**Defect formation energy and gap between filled and empty levels of point defects in crystals that contain indium**

For 19 point defects in crystals that contain indium, the defect formation energy and gap between filled and empty levels were calculated with r2SCAN+D3(BJ) using the unnamed code, and the results are given below.

```
crystal	crystal structure	defect	defect formation energy (eV)	gap between filled and empty levels (eV)
GaIn3Se3S	P3m1	In vacancy (next to 1 In and 3 Se), cell of 31 atoms	3.204	0.000
In6Se5S	Cm	In vacancy (site 2 of 6), cell of 35 atoms	2.867	0.000
GaIn3Te2Se2	P3m1	Ga interstitial, cell of 33 atoms	1.471	0.000
YAl6GaIn4N12	P1	N vacancy (site 8 of 12), cell of 23 atoms	5.334	0.000
ScZnInO4	R3m	In-on-Zn antisite, cell of 49 atoms	0.791	0.000
GaIn3N4	R3m	N vacancy (site 1 of 4), cell of 31 atoms	1.751	0.000
In2Ge2O7	Fd-3m	Ge vacancy, cell of 43 atoms	12.320	0.035
AlGa3In3Sb7	R3m	In-on-Ga antisite (site 2 of 3), cell of 42 atoms	-0.062	0.063
Ga3InSe2S2	P3m1	S vacancy (next to 3 Ga), cell of 31 atoms	3.763	0.473
Ga2In2TeSe3	R3m	Te-on-Se antisite (site 3 of 3), cell of 32 atoms	0.376	0.479
AlIn2Cu3O6	C2/m	Al-on-Cu antisite (4-fold site), cell of 36 atoms	-0.591	0.520
GaInSeS	P-6m2	S vacancy, cell of 31 atoms	2.632	0.569
InSe	R3m	Se vacancy (site 1 of 2), cell of 27 atoms	2.626	0.866
In4AsP3	P3m1	P-on-As antisite, cell of 32 atoms	-0.026	0.886
YInCdO4	R3m	O interstitial, cell of 29 atoms	0.469	1.452
RbInS2	I4/mcm	S vacancy, cell of 31 atoms	2.978	1.834
Al2GaInN4	I-4	In-on-Ga antisite, cell of 40 atoms	1.217	2.529
TaInO4	P2/c	O vacancy (next to 1 In and 2 Ta), cell of 23 atoms	4.985	2.566
Li2In2SeS3	C2	Se vacancy, cell of 47 atoms	2.361	2.594
```

In this table, the gap between filled and empty levels does not follow the defect formation energy in any clear way. The defect formation energy ranges from -0.591 eV for the Al-on-Cu antisite in AlIn2Cu3O6 to 12.320 eV for the Ge vacancy in In2Ge2O7. Only neutral defects are included, and their energies are taken relative to the pure elements with which atoms are exchanged.